Table of basal-plane phonon-limited resistivity at 300 K and mean nearest-neighbour distance for crystals of two elements

This table summarises the basal-plane phonon-limited resistivity at 300 K and mean nearest-neighbour distance of 12 crystals of two elements. Each value comes from a PBEsol calculation run in the unnamed code.

\begin{tabular}{lrr}
\hline
crystal & basal-plane phonon-limited resistivity at 300 K (μΩ cm) & mean nearest-neighbour distance (Å) \\
\hline
Nb2Mo (I4/mmm) & 7.66 & 2.7584 \\
PdPt (R-3m) & 8.17 & 2.7474 \\
Y3O (P6\_322) & 126.89 & 2.4191 \\
InAg5 (P-62m) & 5.31 & 2.8950 \\
Zr3O (P6\_322) & 153.37 & 2.2502 \\
Au2Sn (I4/mmm) & 10.32 & 2.8065 \\
Sc3O (P6\_322) & 162.73 & 2.2222 \\
InPd5 (P-62m) & 9.28 & 2.7632 \\
AuRh (P4/nmm) & 13.28 & 2.6827 \\
AgPd (R-3m) & 3.14 & 2.7922 \\
Ti2N (rutile) & 32.16 & 2.0581 \\
Zr2Si (P-62m) & 99.20 & 2.7612 \\
\hline
\end{tabular}

At 162.73 μΩ cm, the basal-plane phonon-limited resistivity at 300 K of Sc3O is the highest in the set. At the other end, AgPd has a basal-plane phonon-limited resistivity at 300 K of 3.14 μΩ cm. There is a broad tendency for a higher basal-plane phonon-limited resistivity at 300 K to go with a smaller mean nearest-neighbour distance. The tendency does not hold for Au2Sn and Nb2Mo. The basal-plane phonon-limited resistivity at 300 K is 10.32 μΩ cm for Au2Sn and 7.66 μΩ cm for Nb2Mo, while the mean nearest-neighbour distance is 2.8065 Å and 2.7584 Å respectively, so the mean nearest-neighbour distance of Au2Sn is larger.